Crystals that contain chromium: elastic constant C13 and elastic constant C44

We calculated elastic constant C13 and elastic constant C44 for 9 crystals that contain chromium with MACE-MPA-0, using MACE 0.3.16. The table gives the results.

```json
[
  {"crystal": "ZrCrSiN3", "structure": "P3m1", "C13 (GPa)": 120, "C44 (GPa)": 114.0},
  {"crystal": "Mn3Cr3Bi2", "structure": "P-6m2", "C13 (GPa)": 39, "C44 (GPa)": 38.5},
  {"crystal": "ScCrAu2O4", "structure": "P-3m1", "C13 (GPa)": 90, "C44 (GPa)": 30.2},
  {"crystal": "Cr2AlSbSe6", "structure": "R3", "C13 (GPa)": 25, "C44 (GPa)": 20.1},
  {"crystal": "CrSn2", "structure": "P6_422", "C13 (GPa)": 30, "C44 (GPa)": 9.7},
  {"crystal": "Hf2CrCN2", "structure": "I4/mmm", "C13 (GPa)": 146, "C44 (GPa)": 103.7},
  {"crystal": "ZnCr2Ni3", "structure": "P4/mmm", "C13 (GPa)": 133, "C44 (GPa)": 131.6},
  {"crystal": "HfVCrN3", "structure": "I4mm", "C13 (GPa)": 120, "C44 (GPa)": 61.3},
  {"crystal": "Zr2HfCrN4", "structure": "P4mm", "C13 (GPa)": 150, "C44 (GPa)": 87.2}
]
```

Crystals with a higher elastic constant C44 mostly have a higher elastic constant C13. One exception is ZrCrSiN3 compared with Zr2HfCrN4: its elastic constant C44 is higher (114.0 GPa against 87.2 GPa), but its elastic constant C13 is lower (120 GPa against 150 GPa). Zr2HfCrN4 has the highest elastic constant C13 in the table, 150 GPa. The lowest elastic constant C13, 25 GPa, belongs to Cr2AlSbSe6.